**Table of calculated volume per atom and band gap: crystals of space group Cmmm that contain lanthanum**

The values in this table come from PBEsol calculations in GPAW 26.7.0 and cover the volume per atom and band gap of 9 crystals of space group Cmmm that contain lanthanum. PBEsol usually gives band gaps below the measured values.

| crystal | volume per atom (Å³) | band gap (eV) |
|---|---|---|
| SrLa | 41.453 | 0.000 |
| La3Al2FeO9 | 10.817 | 0.000 |
| LaNi2Cu3 | 14.531 | 0.000 |
| La3TiAl2O9 | 11.232 | 0.000 |
| LaNiCu4 | 14.872 | 0.000 |
| LaNbO4 | 14.520 | 1.983 |
| LaTaO4 | 14.641 | 2.312 |
| La2YTaO7 | 14.451 | 3.164 |
| LaSc2F9 | 19.187 | 6.067 |

Of all entries, SrLa reaches the largest volume per atom (41.453 Å³), while La3Al2FeO9 shows the smallest (10.817 Å³). Across these crystals, knowing the volume per atom tells little about the band gap. A close match in volume per atom (14.531 Å³ for LaNi2Cu3, 14.451 Å³ for La2YTaO7) comes with a clear difference in band gap (0.000 eV for LaNi2Cu3, 3.164 eV for La2YTaO7). Averaged over the 5 crystals that contain oxygen, the volume per atom is 13.132 Å³, compared with 22.511 Å³ for the rest.